Density, lattice parameter a and effective electron mass of crystals of space group Imm2 that contain sulfur

The values in the following table, the density, lattice parameter a and effective electron mass of 6 crystals of space group Imm2 that contain sulfur, were obtained from rev-vdW-DF2 calculations in VASP 6.6.1.

| crystal | density (g/cm³) | a (Å) | electron mass (mₑ) |
|---|---|---|---|
| VReMo2S8 | 5.4 | 3.14 | 0.73 |
| VReW2S8 | 6.8 | 3.14 | 0.76 |
| Mo2Se3S | 6.4 | 3.27 | 0.59 |
| WMoTe3S | 8.1 | 3.44 | 0.59 |
| Ga2SeS | 4.4 | 3.70 | 0.15 |
| Ge4SeS3 | 4.6 | 3.91 | 0.26 |

At 0.76 mₑ, the effective electron mass of VReW2S8 is the largest in the table. At the other end stands Ga2SeS, whose effective electron mass of 0.15 mₑ is the smallest. Crystals with a larger effective electron mass tend to have a smaller lattice parameter a. Not every pair fits, however. Compared with Ga2SeS, Ge4SeS3 has the larger effective electron mass, 0.26 mₑ against 0.15 mₑ, and still its lattice parameter a of 3.91 Å is larger than the 3.70 Å of Ga2SeS. Calculations like these cannot confirm that every one of these crystals is obtainable, and a number of them exist only on paper.